### Computed mean nearest-neighbour distance, density and band gap of crystals of space group Fd-3m

The table lists the mean nearest-neighbour distance, density and band gap of 7 crystals of space group Fd-3m, calculated with AM05 in VASP 6.6.1. Unlike the other columns, the mean atomic mass was derived from the formula rather than calculated.

| crystal | mean nearest-neighbour distance (Å) | density (g/cm³) | mean atomic mass (u) | band gap (eV) |
|---|---|---|---|---|
| LiAl | 2.740 | 1.778 | 17.0 | 0.000 |
| TiO2 | 1.807 | 1.824 | 26.6 | 3.276 |
| MgAl | 2.998 | 2.235 | 25.6 | 0.000 |
| TiS2 | 2.407 | 3.302 | 37.3 | 0.000 |
| MgZnSe2 | 2.667 | 5.305 | 61.9 | 0.346 |
| ScGaN2 | 2.161 | 5.754 | 35.7 | 1.269 |
| Ta2Pb2O7 | 2.085 | 9.646 | 80.8 | 1.587 |

Crystals with a higher density mostly showed a higher mean atomic mass as well. One deviation concerned MgAl and TiO2. Although MgAl had the higher density, with 2.235 g/cm³ against 1.824 g/cm³, its mean atomic mass (25.6 u) was lower than that of TiO2 (26.6 u).

Despite heavier atoms, TiO2 was less dense than MgAl. This was explained by the larger volume per atom of TiO2, 24.24 Å³ compared with 19.06 Å³, as density is mean atomic mass over volume per atom. The calculations placed Ta2Pb2O7 at the top of the range in density, with 9.646 g/cm³, and LiAl at the bottom, with 1.778 g/cm³.